Computed formation energy and density for selected crystals of space group P1

Using GPAW with PBE, the formation energy and density were calculated for each of 12 crystals of space group P1, and the table records the results.

| crystal | formation energy (eV/atom) | density (g/cm³) |
|---|---|---|
| ZrTi2Si3O12 | −2.88 | 2.505 |
| SiGeC2O8 | −1.43 | 2.777 |
| SiGeO4 | −2.12 | 2.821 |
| ZrTiSi2N4O2 | −1.68 | 3.187 |
| Al5InAs3P3 | −0.50 | 3.411 |
| Al5Ga7C3 | 0.30 | 3.692 |
| CsRbSn4Br5Cl5 | −1.24 | 3.789 |
| ZrHfTi2S8 | −1.27 | 4.566 |
| AlGaIn2Se4S2 | −0.56 | 5.134 |
| In4TeSeS4 | −0.44 | 5.247 |
| W2MoSi5Ge | −0.25 | 8.971 |
| TaNbGeSe | −0.43 | 9.940 |

Of all entries, TaNbGeSe had the highest density (9.940 g/cm³) and ZrTi2Si3O12 the lowest density (2.505 g/cm³). Crystals with a higher formation energy mostly had a higher density as well, though the tendency was not strict. Comparing Al5InAs3P3 with ZrHfTi2S8 gave a counterexample. The formation energy of Al5InAs3P3, −0.50 eV/atom, was higher than that of ZrHfTi2S8, −1.27 eV/atom, whereas its density, 3.411 g/cm³, was lower than the 4.566 g/cm³ found for ZrHfTi2S8.